**Calculated band gap, formation energy and volume per atom for crystals that contain potassium**

The following band gap, formation energy and volume per atom of 9 crystals that contain potassium were calculated with GPAW at the SCAN level. The formula alone fixes the mean atomic mass, so this column is not a computed result.

```
crystal,structure,band gap (eV),mean atomic mass (u),formation energy (eV/atom),volume per atom (Å³)
CsKNiF6,F-43m,2.6,38.3,-2.49,16.63
KW3,Fm-3m,0.0,147.7,1.88,17.24
CsKPdF6,F-43m,2.9,43.6,-2.31,17.32
CsKPtF6,F-43m,3.5,53.5,-2.38,17.53
KAu5,P6/mmm,0.0,170.7,-0.28,21.17
KGaS2,I-42d,3.1,43.2,-1.19,25.09
KNaSe,half-Heusler,2.6,47.0,-1.20,31.86
KSr2AsI2,P-6m2,1.3,90.5,-1.65,38.15
KPbBr3,cubic perovskite,1.8,97.2,-1.41,40.94
```

The band gap increases steadily through CsKNiF6 2.6 eV, CsKPdF6 2.9 eV, CsKPtF6 3.5 eV, where a single element descends its group. Where the mean atomic mass is higher, the band gap is mostly smaller. The tendency does not hold for CsKPtF6 and CsKNiF6. With a higher mean atomic mass (53.5 u against 38.3 u), CsKPtF6 still has a larger band gap (3.5 eV against 2.6 eV). Averaged over the 3 crystals that contain fluorine, the band gap is 3.0 eV, compared with 1.5 eV for the rest.